# Computed mean nearest-neighbour distance and density of crystals that contain germanium

The table lists the mean nearest-neighbour distance and density of 11 crystals that contain germanium, which we calculate with revPBE in the unnamed plane-wave code.

| crystal | mean nearest-neighbour distance (Å) | density (g/cm³) |
|---|---|---|
| Si2Ge3Sn (Imm2) | 2.473 | 4.4 |
| SiGe5N8 (Pm) | 1.829 | 4.8 |
| Ge5SnN8 (Pm) | 1.876 | 5.2 |
| ZnGeN2 (P3m1) | 1.903 | 5.7 |
| ZnGeN2 (Pna2_1) | 1.930 | 5.8 |
| Ti3Ni3SiGe2 (P-62m) | 2.472 | 6.5 |
| Ti3Co3SiGe2 (P-62m) | 2.462 | 6.7 |
| Ti3Mo3SiGe2 (P-62m) | 2.582 | 7.1 |
| NiPdSiGe (Pmn2_1) | 2.419 | 7.5 |
| Zr4Co7Ge6 (Im-3m) | 2.534 | 8.1 |
| Ti3W3SiGe2 (P-62m) | 2.585 | 10.1 |

Ti3W3SiGe2 has the highest density in the table (10.1 g/cm³), and Si2Ge3Sn has the lowest density (4.4 g/cm³). In most cases a larger mean nearest-neighbour distance comes with a higher density. A case that does not fit is the comparison of Si2Ge3Sn (mean nearest-neighbour distance 2.473 Å, density 4.4 g/cm³) with ZnGeN2 (Pna2_1) (mean nearest-neighbour distance 1.930 Å, density 5.8 g/cm³), where the larger mean nearest-neighbour distance is accompanied by a lower density. The 4 crystals that contain nitrogen have a mean density of 5.4 g/cm³, and the others have one of 7.2 g/cm³. The mean nearest-neighbour distance barely separates Ti3Mo3SiGe2 (2.582 Å) from Ti3W3SiGe2 (2.585 Å), while the density does: 7.1 g/cm³ against 10.1 g/cm³.